Crystals that contain germanium: calculated longitudinal speed of sound, Young's modulus and maximum zone-centre phonon frequency without LO shift

This table gathers calculated values of longitudinal speed of sound, Young's modulus and maximum zone-centre phonon frequency without LO shift for 8 crystals that contain germanium. The calculations used PET-MAD-S 1.6 and were run in UPET 0.3.1.

```
crystal	longitudinal speed of sound (km/s)	Young's modulus (GPa)	max. phonon at Γ, no LO shift (cm⁻¹)
Si5GeSnC5 (Pm)	8.840	300.1	810.2
GeSnO4 (Cmmm)	7.580	302.7	802.9
Si7Ge3 (R3m)	6.744	126.3	494.9
MoGePbO6 (P312)	4.939	106.9	736.8
HfTiGe2 (Amm2)	4.346	104.1	269.8
HfTiGe2 (Pmma)	4.264	99.5	268.0
LiAgGeS3 (P2_1)	4.126	41.0	418.0
VGe2Sb (R3m)	3.563	60.9	255.6
```

Si5GeSnC5 shows the highest maximum zone-centre phonon frequency without LO shift in the table, at 810.2 cm⁻¹, while VGe2Sb shows the lowest, at 255.6 cm⁻¹. As a general tendency, the longitudinal speed of sound is higher in crystals whose maximum zone-centre phonon frequency without LO shift is higher. The trend does not hold for MoGePbO6 and Si7Ge3. Although MoGePbO6 has the higher maximum zone-centre phonon frequency without LO shift (736.8 cm⁻¹ versus 494.9 cm⁻¹), its longitudinal speed of sound of 4.939 km/s is lower than the 6.744 km/s of Si7Ge3.